Crystals that contain oxygen: volumes per atom

16 crystals that contain oxygen were calculated with r2SCAN in the unnamed code. The table gives their volumes per atom. The mean atomic mass is not a calculated result. It follows from the formula.

| crystal | mean atomic mass (u) | volume per atom (Å³) |
|---|---|---|
| HfGeO4 (P-4m2) | 53 | 10.550 |
| ZrW3O8 (P1) | 64 | 10.557 |
| Li2TiWO6 (P4/m) | 34 | 10.563 |
| NbGaO4 (P2/c) | 38 | 10.603 |
| Sr2TiPtO6 (I4/m) | 51 | 12.092 |
| KSi2BO6 (P2_12_12_1) | 20 | 12.237 |
| BaSrTi2O6 (Pmm2) | 42 | 12.443 |
| KTaO3 (R3m) | 54 | 12.709 |
| AgSnBO4 (I-4) | 43 | 13.350 |
| LaScTa2O8 (Cm) | 56 | 13.395 |
| SrSn2PbO6 (Fm-3m) | 63 | 13.463 |
| Sr2ScBiO6 (R-3) | 53 | 13.836 |
| BaSr3O8 (Immm) | 44 | 14.646 |
| Li5In3O4 (P2) | 37 | 15.620 |
| ScGaAs2O8 (P-4) | 33 | 18.378 |
| Sc4O (Pm-3m) | 39 | 18.887 |

Sorting by volume per atom gives no recognizable pattern in mean atomic mass. A pair close in volume per atom is Sr2TiPtO6 and KSi2BO6 (12.092 Å³, 12.237 Å³). Their mean atomic masses are 51 u and 20 u.